For this report I calculated the electron affinity, band gap, surface energy and ionisation energy of 9 films that contain zinc with PBEsol, using VASP 6.6.1, and the results are collected in the table.

\begin{tabular}{lrrrrrr}
\hline
crystal & crystal structure & film & electron affinity (eV) & band gap (eV) & surface energy (J/m²) & ionisation energy (eV) \\
\hline
ZnHgTeSe(11-20) & R3m & 6.5 Å & 4.298 & 0.99 & 0.281 & 5.29 \\
Zn2CdSeS2(11-20) & P3m1 & 3.9 Å & 3.571 & 2.42 & 0.292 & 5.99 \\
ZnTe(10-10) & P6\_422 & 6.2 Å & 3.789 & 0.95 & 0.317 & 4.74 \\
Mg2Zn2SeS3(11-20) & P3m1 & 3.9 Å & 3.388 & 2.90 & 0.396 & 6.29 \\
Zn3BeSeS3(11-20) & R3m & 5.6 Å & 3.858 & 2.16 & 0.475 & 6.02 \\
ZnIn2Se4(101) & I-42m & 15.3 Å & 4.835 & 0.92 & 0.504 & 5.75 \\
ZnBeS2(11-20) & R3m & 7.2 Å & 3.250 & 3.04 & 0.514 & 6.29 \\
Ta2ZnO6(100) & P4\_2/mnm & 4.7 Å & 4.123 & 3.48 & 0.988 & 7.60 \\
MgZnO2(11-20) & R-3m & 7.5 Å & 3.796 & 0.91 & 1.923 & 4.70 \\
\hline
\end{tabular}

As far as I can see, the band gap tends to be larger where the ionisation energy is higher, with some exceptions. An example that breaks the pattern is Zn3BeSeS3(11-20) compared with Zn2CdSeS2(11-20). Its ionisation energy (6.02 eV) is higher than that of Zn2CdSeS2(11-20) (5.99 eV), and still its band gap (2.16 eV) is smaller than the 2.42 eV of Zn2CdSeS2(11-20). Of all the crystals in the table, Ta2ZnO6(100) has the highest ionisation energy (7.60 eV) and MgZnO2(11-20) the lowest (4.70 eV).